Computed values of cohesive energy, density and lattice parameter a for crystals with the zinc-blende structure

The table lists the cohesive energy, density and lattice parameter a of 9 crystals with the zinc-blende structure, calculated with AFQMC in the unnamed code with VASP 6.6.1. The mean atomic mass is not a result of the calculations but follows directly from the formula.

| crystal | cohesive energy (eV/atom) | mean atomic mass (u) | density (g/cm³) | a (Å) |
|---|---|---|---|---|
| ZnTe | 2.458 | 96.5 | 5.7 | 6.086 |
| InP | 3.390 | 72.9 | 4.8 | 5.867 |
| AlAs | 3.884 | 51.0 | 3.7 | 5.681 |
| ZnSe | 2.866 | 72.2 | 5.3 | 5.661 |
| MgS | 3.983 | 28.2 | 2.1 | 5.649 |
| GaP | 3.761 | 50.3 | 4.2 | 5.437 |
| ZnS | 3.210 | 48.7 | 4.1 | 5.405 |
| BP | 5.263 | 20.9 | 3.0 | 4.532 |
| SiC | 6.468 | 20.0 | 3.2 | 4.360 |

- Crystals with a higher cohesive energy tend to have a lower density, though not without exception.
- The tendency does not hold for SiC and MgS. Although SiC has a higher cohesive energy (6.468 eV/atom, compared with 3.983 eV/atom), its density is higher: 3.2 g/cm³ against 2.1 g/cm³.
- The density ranges from 2.1 g/cm³ for MgS to 5.7 g/cm³ for ZnTe.
- Taking the 3 crystals that contain zinc as a group, their mean density is 5.0 g/cm³, against 3.5 g/cm³ for all others.